### Calculated Young's modulus and volume per atom of crystals of space group R3m that contain vanadium

This section records the Young's modulus and volume per atom calculated for 12 crystals of space group R3m that contain vanadium. All values came from PET-MAD-S 1.6 calculations carried out in UPET 0.3.1.

```
crystal     Young's modulus (GPa)  volume per atom (Å³)
Ti4VC2N3                   395.21                  9.60
Ti3Nb2V2N7                 332.11                  9.62
TaNb3VN5                   233.38                 10.38
VGaC2                      174.16                 12.01
VMoC2                      131.76                 12.14
NbVSiC                     238.93                 12.76
HfVSiN                     209.56                 13.18
VInC2                      121.30                 13.91
VTlC2                       95.58                 14.58
Hf2TaNbV8                  130.71                 15.70
V6BiSb3                    103.99                 18.04
VGe2Sb                      60.93                 19.75
```

A smaller volume per atom was usually found in the crystals whose Young's modulus was higher. This tendency did not hold for NbVSiC and VGaC2. Although NbVSiC had the higher Young's modulus (238.93 GPa against 174.16 GPa), its volume per atom of 12.76 Å³ was larger than the 12.01 Å³ of VGaC2. A mean volume per atom of 10.70 Å³ was found for the 4 crystals that contain nitrogen, against 14.86 Å³ for the rest. Along the series VGaC2 12.01 Å³, VInC2 13.91 Å³, VTlC2 14.58 Å³, where one element was exchanged for its heavier neighbour in the group, the volume per atom rose throughout.